Listed below are 15 films that contain tantalum together with their work function and mean nearest-neighbour distance, as obtained from calculations with PBE in VASP.

```
crystal,crystal structure,film,work function (eV),mean nearest-neighbour distance (Å)
Ta3CN2(010),Amm2,13.8 Å,4.4,2.0708
TaNi2(110),I4/mmm,4.5 Å,4.5,2.4477
Ta2C(10-10),CdI2 type,13.5 Å,3.7,2.1675
TaSiC2(11-20),P6_3mc,4.8 Å,4.2,1.8839
Ta2NbC3(010),Immm,9.0 Å,3.5,2.1385
TiTaC2(110),P4/mmm,8.8 Å,3.8,2.1342
HfTaSi(010),Amm2,3.5 Å,3.8,2.6406
TiTaCoRu(110),–,"9 Å, Co at the surface",4.2,2.5642
TaNb2C3(001),Immm,4.8 Å,3.9,2.1806
TaMnSi4(100),C2/m,3.9 Å,4.4,2.4760
Ta2VCN2(010),Amm2,4.5 Å,4.0,1.9275
TaMo(010),Cmmm,9.3 Å,4.6,2.7420
TaWN2(11-20),P-6m2,5.8 Å,4.5,2.0989
TaNbCN(100),Imm2,6.0 Å,4.2,2.1114
Ta2WSi6(001),C222,19.7 Å,4.1,2.5551
```

Within this set, the mean nearest-neighbour distance shows no evident dependence on the work function.